The formation energy and lattice parameter a given here for 10 crystals of space group P3m1 were obtained by calculation, with optB88-vdW as the method and CP2K 2026.2 as the code. Unlike the other columns, the mean atomic mass comes from the formula of each crystal rather than from the calculations.

```
crystal      formation energy (eV/atom)  mean atomic mass (u)  a (Å)
TiTaMo                           -0.112                 108.3  4.504
Sc2TeSe                          -1.301                  74.1  3.939
ZrMoTeSe3                        -0.751                  91.9  3.552
Sn2SeS3                          -0.400                  68.8  3.790
ZnCd2Hg3Te6                      -0.246                 138.1  4.668
NbMo3Se3S5                       -0.944                  64.8  3.294
NbWSeS3                          -1.051                  75.3  3.298
ReWTe2Se2                        -0.020                 130.5  3.506
GeSnSe2S2                        -0.263                  68.9  3.728
BaTiS3                           -1.596                  56.3  4.381
```

Looking at the formation energy column, ReWTe2Se2 stands at the top with -0.020 eV/atom, whereas BaTiS3, at -1.596 eV/atom, has the lowest formation energy of the table. Across the table, crystals with a higher mean atomic mass mostly have a higher formation energy as well, although the link is not strict. Not every pair fits the tendency. The mean atomic mass of NbWSeS3 (75.3 u) is higher than that of Sn2SeS3 (68.8 u), but the formation energy of NbWSeS3, -1.051 eV/atom, is lower than the -0.400 eV/atom found for Sn2SeS3. The calculations say nothing about whether each of these crystals can be made, and a number of them exist only on paper.